The table below lists the ionisation energy, electron affinity and mean nearest-neighbour distance of 7 films with (100) faces that contain phosphorus, which I calculated with r2SCAN in VASP 6.6.1.

\begin{tabular}{lrrrrr}
\hline
crystal & crystal structure & film & ionisation energy (eV) & electron affinity (eV) & mean nearest-neighbour distance (Å) \\
\hline
Ga2In3P5(100) & C2 & 13.5 Å & 4.8 & 3.3 & 2.425 \\
BPS4(100) & I-4 & 13.2 Å & 5.8 & 3.4 & 1.940 \\
Ga5As3P2(100) & Imm2 & 3.9 Å & 5.6 & 3.6 & 2.326 \\
Ga5As2P3(100) & C2 & 8.7 Å & 5.0 & 3.8 & 2.423 \\
AlGa2P3(100) & C2 & 17.3 Å & 5.7 & 4.2 & 2.347 \\
Al4InSb4P(100) & I-4 & 9.6 Å & 5.1 & 4.4 & 2.592 \\
Al5As3P2(100) & I-4m2 & 5.9 Å & 5.6 & 5.0 & 2.383 \\
\hline
\end{tabular}

The lowest ionisation energy belonged to Ga2In3P5(100) (4.8 eV) and the highest ionisation energy to BPS4(100) (5.8 eV). The ionisation energy and the mean nearest-neighbour distance tended to move in opposite directions: where the ionisation energy was higher, the mean nearest-neighbour distance was mostly smaller. AlGa2P3(100) and Ga5As3P2(100) did not fit this. The ionisation energy of AlGa2P3(100) was higher (5.7 eV against 5.6 eV), but its mean nearest-neighbour distance was larger, 2.347 Å against 2.326 Å.